Calculated gap between filled and empty levels and distance to the site's neighbours for point defects in crystals that contain chlorine

This table holds calculated gap between filled and empty levels and distance to the site's neighbours for 15 point defects in crystals that contain chlorine. The calculations used rev-vdW-DF2 and were run in VASP 6.6.1.

```
crystal    crystal structure                                            defect  gap between filled and empty levels (eV)  mean distance to neighbours (Å)
NiCl2                   R-3m  7.14% Se, −2% biaxial strain in the (0001) plane                                     0.000                           2.3782
Ag2ReCl6                 R-3                                          12.5% Cd                                     0.000                           2.5836
CrCl3                    R-3                        Cd-doped, cell of 32 atoms                                     0.000                           2.6010
AgBiSCl2                Cmcm                        Zr-doped, cell of 30 atoms                                     0.000                           2.7075
NbCl3O               P-42_1m                                             25% N                                     0.000                           1.9706
CrInCl2O2               Pmm2                         V-doped, cell of 24 atoms                                     0.000                           2.0620
CuBiSCl2                Cmcm                                          16.7% Zn                                     0.000                           2.3561
ReNCl4                    I4                         S-doped, cell of 24 atoms                                     0.000                           2.0903
CrAlCl2O2               Pmm2                        Mn-doped, cell of 24 atoms                                     0.024                           2.0200
SbI3Cl8                  P-1                                          11.1% Se                                     0.091                           2.5158
BeCl2                   Ibam                                          12.5% Te                                     0.634                           2.4259
SnCl2                   Pnma                                            25% Al                                     0.657                           2.9588
MgZnCl4                P-4m2                                          12.5% Se                                     0.663                           2.4124
AlClO                   Pmmn                         F-doped, cell of 24 atoms                                     0.722                           2.2510
CdCl2                   R-3m                        Mg-doped, cell of 36 atoms                                     3.328                           2.5333
```

In this set, SnCl2 with 25% Al has the largest distance to the site's neighbours and NbCl3O with 25% N the smallest distance to the site's neighbours, with values of 2.9588 Å and 1.9706 Å. The gap between filled and empty levels does not follow the distance to the site's neighbours in any clear way here. I split the table into the 4 crystals that contain oxygen and the others. The mean distance to the site's neighbours is 2.0759 Å in the first group and 2.5057 Å in the second.